### Calculated density, minimum optical phonon frequency and maximum zone-centre phonon frequency without LO shift of crystals that contain tantalum

What follows is a table of 11 crystals that contain tantalum together with their density, minimum optical phonon frequency and maximum zone-centre phonon frequency without LO shift. The values are not measured but calculated, using PET-OMat-S as implemented in UPET 0.3.1.

<table>
<tr><th>crystal</th><th>structure</th><th>density (g/cm³)</th><th>min. optical phonon at Γ (cm⁻¹)</th><th>max. phonon at Γ, no LO shift (cm⁻¹)</th></tr>
<tr><td>TaNb2VO10</td><td>Amm2</td><td>4.024</td><td>-70.5</td><td>957.04</td></tr>
<tr><td>ZrTaSi4</td><td>F222</td><td>6.816</td><td>148.0</td><td>398.44</td></tr>
<tr><td>Zr2TaCo2Si3</td><td>Cmc2_1</td><td>7.846</td><td>74.5</td><td>428.75</td></tr>
<tr><td>TaNbSiC</td><td>R3m</td><td>9.135</td><td>142.7</td><td>648.09</td></tr>
<tr><td>ZrTiTaN3</td><td>P3m1</td><td>9.247</td><td>111.3</td><td>537.96</td></tr>
<tr><td>TaNb</td><td>P4/mmm</td><td>12.197</td><td>100.9</td><td>165.61</td></tr>
<tr><td>Ta3AlCo6Ir2</td><td>Cm</td><td>13.498</td><td>-69.4</td><td>359.53</td></tr>
<tr><td>Ta2CuRu</td><td>P4mm</td><td>14.000</td><td>126.6</td><td>203.52</td></tr>
<tr><td>Ta5C3</td><td>P6_3/mcm</td><td>15.428</td><td>-281.6</td><td>541.23</td></tr>
<tr><td>TaCoRhIr</td><td>Pmmm</td><td>15.808</td><td>119.8</td><td>217.29</td></tr>
<tr><td>Ta4W3</td><td>R-3m</td><td>16.991</td><td>19.5</td><td>171.50</td></tr>
</table>

Of the crystals listed, ZrTaSi4 has the highest minimum optical phonon frequency, 148.0 cm⁻¹, and Ta5C3 the lowest, at -281.6 cm⁻¹. The maximum zone-centre phonon frequency without LO shift and the minimum optical phonon frequency of these crystals do not appear to be related in any clear way.

With respect to maximum zone-centre phonon frequency without LO shift, ZrTiTaN3 and Ta5C3 are almost alike, at 537.96 cm⁻¹ and 541.23 cm⁻¹, yet the minimum optical phonon frequency is 111.3 cm⁻¹ for the one and -281.6 cm⁻¹ for the other. Grouping the crystals shows a mean minimum optical phonon frequency of 121.7 cm⁻¹ for the 3 that contain silicon, set against 7.1 cm⁻¹ for all the others. The phonon frequencies are listed in the table below, with imaginary frequencies written as negative numbers by convention, so any negative entry marks a structure that is unstable in this form.